For 9 crystals that contain nickel, the formation energy, mean nearest-neighbour distance and density were calculated with PET-OMat-S, using UPET. The results are gathered in the table below.

```
crystal            formation energy (eV/atom)  mean nearest-neighbour distance (Å)  density (g/cm³)
CoNi2Pt3 (P2/m)                         -0.10                                2.636             15.8
CoNiRu2 (P2/m)                           0.37                                2.516             10.4
NiAg2Sn (Heusler)                        0.15                                2.824              9.4
In2Ni2Pd (P3m1)                         -0.18                                2.561              8.9
FeNi3 (Pmmn)                            -0.07                                2.484              8.8
Ga2Ni6P (P-62m)                         -0.41                                2.307              8.2
CeNiAs (P6_3/mmc)                       -1.02                                2.605              7.9
Ga2Ni3Sb2 (C2/m)                        -0.24                                2.443              7.8
ZrNiP2 (P4/nmm)                         -0.97                                2.461              6.1
```

Among the crystals in the table, CoNiRu2 has the highest formation energy (0.37 eV/atom), and CeNiAs has the lowest formation energy (-1.02 eV/atom). There is a tendency in the table for the formation energy to be higher where the density is higher. CoNi2Pt3 and NiAg2Sn are one example that goes against this tendency. CoNi2Pt3 has the higher density (15.8 g/cm³ against 9.4 g/cm³), but its formation energy is lower: -0.10 eV/atom against 0.15 eV/atom. Although CeNiAs and Ga2Ni3Sb2 differ little in density (7.9 g/cm³ against 7.8 g/cm³), their formation energies are clearly apart: -1.02 eV/atom against -0.24 eV/atom.